Calculated maximum zone-centre phonon frequency without LO shift and mean nearest-neighbour distance of crystals that contain oxygen

For 7 crystals that contain oxygen we calculated the maximum zone-centre phonon frequency without LO shift and mean nearest-neighbour distance with PBEsol, running CP2K 2026.2, and the results are summarised below.

| crystal | structure | max. phonon at Γ, no LO shift (cm⁻¹) | mean nearest-neighbour distance (Å) |
|---|---|---|---|
| GeO2 | rutile | 798.8 | 1.91 |
| TiSiO4 | Cmmm | 843.8 | 1.83 |
| SnO2 | rutile | 691.4 | 2.10 |
| BaSrHf2O6 | Fm-3m | 818.5 | 2.23 |
| SiO2 | rutile | 933.4 | 1.77 |
| Ba2TiRuO6 | Fm-3m | 710.3 | 2.16 |
| Sr2SO5 | C2/m | 1114.4 | 1.80 |

On the whole, the maximum zone-centre phonon frequency without LO shift is lower where the mean nearest-neighbour distance is larger. Not every pair fits. BaSrHf2O6 has a mean nearest-neighbour distance of 2.23 Å and SnO2 one of 2.10 Å, yet the maximum zone-centre phonon frequency without LO shift of BaSrHf2O6 (818.5 cm⁻¹) is higher than that of SnO2 (691.4 cm⁻¹). Of these crystals, Sr2SO5 has the highest maximum zone-centre phonon frequency without LO shift, at 1114.4 cm⁻¹, whilst SnO2 has the lowest maximum zone-centre phonon frequency without LO shift, at 691.4 cm⁻¹.